### Elastic constant C44, elastic constant C13, volume per atom and elastic constant C12 of crystals of space group P3m1

The table lists elastic constant C44, elastic constant C13, volume per atom and elastic constant C12 for 12 crystals of space group P3m1. All values were calculated at the SevenNet-0+D3(BJ) level with SevenNet. Calculations like these do not show which crystals can be made. A few of the crystals listed exist only on paper.

```
crystal,C44 (GPa),C13 (GPa),volume per atom (Å³),C12 (GPa)
Ga2Tl2TeSe3,3,15.28,29.0,24.49
Ga4TeSe3,9,12.13,25.9,24.94
Ga3InTe2Se2,5,11.19,28.3,24.94
Ga3InSe4,8,11.28,26.0,28.55
Sb2TeSe,17,34.39,29.3,34.88
ZrTiSe2S2,10,22.63,20.9,38.06
Sn3Se5S,7,24.09,24.3,38.80
MgZnCd2Se4,11,36.30,26.5,44.19
MgZnCd2O4,21,88.57,14.2,86.47
YAlO3,55,50.22,11.7,151.66
LaLuO3,62,86.59,14.4,160.32
YScAlN3,115,155.37,11.3,162.93
```

In this table, the volume per atom tends to drop as the elastic constant C12 rises. The tendency does not hold for Sb2TeSe compared with Ga4TeSe3. Sb2TeSe has the higher elastic constant C12, 34.88 GPa against 24.94 GPa. Its volume per atom of 29.3 Å³ is still larger than the 25.9 Å³ of Ga4TeSe3. 8 crystals in the table contain selenium. Their mean volume per atom is 26.3 Å³, compared with 12.9 Å³ for the remaining ones. The volume per atom ranges from 11.3 Å³ for YScAlN3 to 29.3 Å³ for Sb2TeSe.